**Maximum atomic spin moment and gap between filled and empty levels for a set of tellurium-doped crystals**

Below are the maximum atomic spin moment and gap between filled and empty levels for 7 tellurium-doped crystals, calculated with PBE as implemented in CP2K.

| crystal | crystal structure | defect | max. spin moment of an atom (μB) | gap between filled and empty levels (eV) |
|---|---|---|---|---|
| MgCl2 | P4_2/mnm | Te-doped, −1% biaxial strain in the (001) plane, cell of 24 atoms | 0.96 | 1.057 |
| K4NaCl5 | R-3m | Te-doped, cell of 30 atoms | 0.94 | 0.180 |
| Cs2LiCl3 | Cmcm | Te-doped, cell of 24 atoms | 0.87 | 0.322 |
| Li4Br3Cl | Pm-3m | Te-doped, cell of 32 atoms | 0.83 | 0.472 |
| Li3BrCl2 | P3m1 | Te-doped, cell of 48 atoms | 0.81 | 0.000 |
| CaHCl | P6_3/mmc | Te-doped, cell of 24 atoms | 0.59 | 0.000 |
| Na3BrO | Pm-3m | Te-doped, cell of 40 atoms | 0.28 | 0.000 |

As a rough rule in this table, the maximum atomic spin moment is larger for crystals whose gap between filled and empty levels is larger, although not every pair follows it. This does not hold for Te-doped Li4Br3Cl and Te-doped K4NaCl5: the gap between filled and empty levels of Te-doped Li4Br3Cl is larger (0.472 eV compared with 0.180 eV), but its maximum atomic spin moment is smaller, 0.83 μB against 0.94 μB.